For 16 antimony-doped crystals, the distance to the site's neighbours and change in volume per atom were calculated with MACE-MPA-0 in MACE and are given below.

| crystal | crystal structure | defect | mean distance to neighbours (Å) | change in volume (%) |
|---|---|---|---|---|
| Cd5Te4Se | Cm | Sb-doped, cell of 30 atoms | 2.80 | 0.1 |
| Cd5Te3Se2 | R3m | Sb-doped, cell of 30 atoms | 2.80 | 0.3 |
| KFeS2 | C2/c | Sb-doped, cell of 32 atoms | 2.44 | 2.3 |
| Pb2SeS | P4/nmm | Sb-doped, cell of 32 atoms | 3.11 | 1.3 |
| In4SnS8 | R3m | Sb-doped, cell of 26 atoms | 2.91 | 1.6 |
| Si3Ge5 | P3m1 | Sb-doped, cell of 32 atoms | 2.61 | 1.5 |
| Si2GeN4 | I-42d | Sb-doped, cell of 28 atoms | 2.02 | 5.0 |
| TaSi2 | P6_222 | Sb-doped, cell of 27 atoms | 2.92 | 2.2 |
| Ti4Bi2O11 | C2/m | Sb-doped, cell of 34 atoms | 2.34 | 0.3 |
| KNaLi2Se2 | P4mm | Sb-doped, cell of 24 atoms | 2.86 | 4.7 |
| MgZnGe2O6 | R3 | Sb-doped, cell of 40 atoms | 2.01 | 2.3 |
| MgZnSeS | Pmm2 | Sb-doped, cell of 32 atoms | 2.78 | 2.0 |
| MgZnSe2 | P3m1 | Sb-doped, cell of 32 atoms | 2.70 | 2.1 |
| Fe3Ge | Fm-3m | Sb-doped, cell of 32 atoms | 2.57 | 1.7 |
| CaLa2SnO6 | R-3 | Sb-doped, cell of 40 atoms | 2.03 | −0.3 |
| SiC | P6_3mc | Sb-doped, +1.2% biaxial strain in the (0001) plane, cell of 32 atoms | 2.07 | 1.5 |

Of all entries, the distance to the site's neighbours is largest for Sb-doped Pb2SeS, at 3.11 Å, and smallest for Sb-doped MgZnGe2O6, at 2.01 Å. Sorting by distance to the site's neighbours leaves the change in volume per atom without a recognizable pattern. The distance to the site's neighbours of Sb-doped MgZnGe2O6 (2.01 Å) is close to that of Sb-doped CaLa2SnO6 (2.03 Å). Their changes in volume per atom, 2.3 % and −0.3 %, are not. Crystals that contain oxygen, 3 in total, average 2.13 Å in distance to the site's neighbours. The remaining crystals average 2.66 Å.